Calculated surface energy, ionisation energy, electron affinity and minimum direct gap of films with (001) faces that contain oxygen

This table collects surface energy, ionisation energy, electron affinity and minimum direct gap for 16 films with (001) faces that contain oxygen, all obtained from PBE calculations in CP2K 2026.2.

```
crystal        crystal structure    film  surface energy (J/m²)  ionisation energy (eV)  electron affinity (eV)  minimum direct gap (eV)
LaNbO4(001)               I4_1/a   8.8 Å                    0.7                     6.9                    2.99                      3.9
GeSnO4(001)               P2_1/c   5.0 Å                    1.2                     7.5                    6.67                      0.9
LaLuO3(001)                 Pnma  11.6 Å                    1.1                     4.9                    1.89                      3.1
ZrGeO4(001)               I4_1/a  10.5 Å                    0.9                     7.5                    3.92                      3.6
ScInO3(001)                 C2/m  19.9 Å                    0.8                     6.4                    3.91                      2.6
TiGe2O6(001)                  C2   5.9 Å                    1.4                     7.9                    5.18                      2.8
KNa2AuO2(001)               Pnnm   7.9 Å                    0.6                     3.0                    1.83                      1.1
HfGeO4(001)               I4_1/a   5.2 Å                    0.9                     7.3                    4.16                      3.4
LaTaO4(001)                 C2/m  14.2 Å                    0.9                     5.9                    2.47                      3.7
Al4GeO8(001)                C2/m  22.8 Å                    1.5                     6.8                    4.93                      1.9
BiAsO4(001)               I4_1/a   5.9 Å                    0.4                     7.4                    4.98                      2.6
ZnSnO3(001)                 C2/m  12.0 Å                    0.6                     7.6                    6.18                      1.5
ZrO2(001)                 rutile   8.1 Å                    1.8                     5.2                    2.18                      3.1
HfSnO4(001)                 P2/c   5.3 Å                    1.2                     6.0                    4.28                      1.7
TeO2(001)             P2_12_12_1  17.6 Å                    0.5                     6.9                    3.93                      3.0
ScNbO4(001)               I4_1/a   5.3 Å                    0.6                     7.1                    3.45                      3.8
```

The ionisation energy and the electron affinity tend to rise together. Where the ionisation energy is higher, the electron affinity is mostly larger. The tendency does not hold for ScNbO4(001) and HfSnO4(001). Although ScNbO4(001) has the higher ionisation energy, 7.1 eV against 6.0 eV, its electron affinity of 3.45 eV is smaller than the 4.28 eV of HfSnO4(001).

The electron affinity is largest for GeSnO4(001), at 6.67 eV, and smallest for KNa2AuO2(001), at 1.83 eV. With an ionisation energy of 7.5 eV for ZrGeO4(001) and 7.6 eV for ZnSnO3(001), the two are almost equal in ionisation energy. Their electron affinity, at 3.92 eV and 6.18 eV, is not. For the 3 crystals that contain tin, the mean electron affinity is 5.71 eV, compared with 3.52 eV for the others.